## Data on substitution energy and change in volume per atom for cadmium-doped crystals

This table contains calculated substitution energy and change in volume per atom for 9 cadmium-doped crystals. Method: SevenNet-0. Program: SevenNet.

```
crystal    crystal structure                                                              defect  substitution energy (eV)  change in volume (%)
Li3Al2                  R-3m  Cd-doped, +1% biaxial strain in the (0001) plane, cell of 35 atoms                    -0.021                  0.20
Li3Sb               P6_3/mmc                                          Cd-doped, cell of 24 atoms                     0.794                  0.82
AlGa2As3              P6_3mc                                          Cd-doped, cell of 36 atoms                     0.612                  1.32
TiZnO3                   R3c                                          Cd-doped, cell of 40 atoms                     0.845                  1.51
Cr2AlC              P6_3/mmc                                          Cd-doped, cell of 32 atoms                     1.335                  1.70
ZnS                      R3m                                          Cd-doped, cell of 30 atoms                     0.481                  1.72
Sc2GaInN4             I4/mmm                                          Cd-doped, cell of 32 atoms                     1.364                  1.85
TiAl6W                  C2/m                                          Cd-doped, cell of 24 atoms                     1.202                  2.06
InF3                    R-3c                                          Cd-doped, cell of 32 atoms                     3.495                  2.93
```

The largest change in volume per atom in the table belongs to Cd-doped InF3 (2.93 %), the smallest change in volume per atom to Cd-doped Li3Al2 (0.20 %). The table shows a tendency for the change in volume per atom to be larger in crystals whose substitution energy is higher. Against the trend, Cd-doped Li3Sb, although its substitution energy (0.794 eV) is higher than that of Cd-doped ZnS (0.481 eV), has a change in volume per atom of 0.82 %, which is smaller than the 1.72 % of Cd-doped ZnS.

The energies listed are for neutral defects, with the pure elements as the reservoir for exchanged atoms.